This table covers 10 point defects in crystals that contain aluminium. The columns give change in volume per atom, density of states near the Fermi level and distance to the site's neighbours, calculated with PBEsol in the unnamed code.

```
crystal	crystal structure	defect	change in volume (%)	DOS within 0.4 eV of the Fermi level (states/eV per atom)	mean distance to neighbours (Å)
AlIn2AsN2	Pm	Cd-doped, cell of 24 atoms	2.2	0.086	2.31
Al5GaAs3N3	P3m1	Te-doped, cell of 48 atoms	1.6	0.116	2.59
AlCu	C2/m	5% Hg	1.2	0.221	2.74
Al5Mo	P6_322	25% Mn	-1.6	0.234	2.73
AlAu4	R-3m	Ga-doped, cell of 35 atoms	0.1	0.314	2.82
TiAl3	I4/mmm	8.33% In	2.8	0.393	2.89
TiAlCu2	Heusler	Cd-doped, cell of 32 atoms	1.0	0.438	2.66
Al3Co	P4/mmm	Zn-doped, cell of 32 atoms	1.1	0.481	2.61
TiAlCo2	Heusler	Fe-doped, cell of 32 atoms	-0.2	0.581	2.49
Ti3Mn8Al	P3m1	Hf-doped, cell of 36 atoms	1.0	1.137	2.81
```

The distance to the site's neighbours is largest for TiAl3 with 8.33% In (2.89 Å) and smallest for Cd-doped AlIn2AsN2 (2.31 Å). The density of states near the Fermi level and the distance to the site's neighbours show no clear relation in this table.